Using VASP at the PBEsol level, the effective hole mass and mean nearest-neighbour distance were obtained for 18 crystals of 5 elements. They are listed below.

| crystal | hole mass (mₑ) | mean nearest-neighbour distance (Å) |
|---|---|---|
| Rb2SrSnIBr5 (Pmmm) | 0.18 | 3.13 |
| CaYScTe2Se2 (P2/m) | 0.26 | 2.79 |
| Mg2ZnCdSe2S2 (C2/m) | 0.45 | 2.60 |
| Na2CaYCuS4 (P-42m) | 1.51 | 2.53 |
| Mg3Zn2CdSe3S3 (P31m) | 0.34 | 2.41 |
| Al6GaInAs2P6 (Cm) | 0.27 | 2.38 |
| CdAg2SiSe2S2 (C2) | 0.99 | 2.32 |
| ZnHgSiSe2S2 (P-4) | 0.57 | 2.29 |
| Ca2MgZnI2N2 (Cmm2) | 1.79 | 2.27 |
| Zr2HfTiS6O2 (C2) | 0.71 | 2.20 |
| SrHfTiPbO6 (Pmmm) | 0.49 | 2.14 |
| Ba2SrAl3Si3H3 (R3) | 1.19 | 2.13 |
| Y2Al4GaInN8 (C2/m) | 0.51 | 2.11 |
| La3Y3TaNbO14 (P1) | 1.88 | 2.10 |
| LaScAlBiO6 (P4_2/m) | 0.64 | 2.03 |
| ScAlGa3InN6 (R3) | 0.55 | 1.95 |
| ZnCdSiGeO6 (R3) | 1.80 | 1.86 |
| Sc2GaInSi4O14 (C2) | 2.32 | 1.71 |

The mean nearest-neighbour distance tends to fall as the effective hole mass rises. Compare Na2CaYCuS4 with SrHfTiPbO6: the effective hole mass is 1.51 mₑ and 0.49 mₑ respectively, so Na2CaYCuS4 has the larger effective hole mass, yet its mean nearest-neighbour distance is larger (2.53 Å against 2.14 Å). The largest mean nearest-neighbour distance belongs to Rb2SrSnIBr5 (3.13 Å) and the smallest to Sc2GaInSi4O14 (1.71 Å).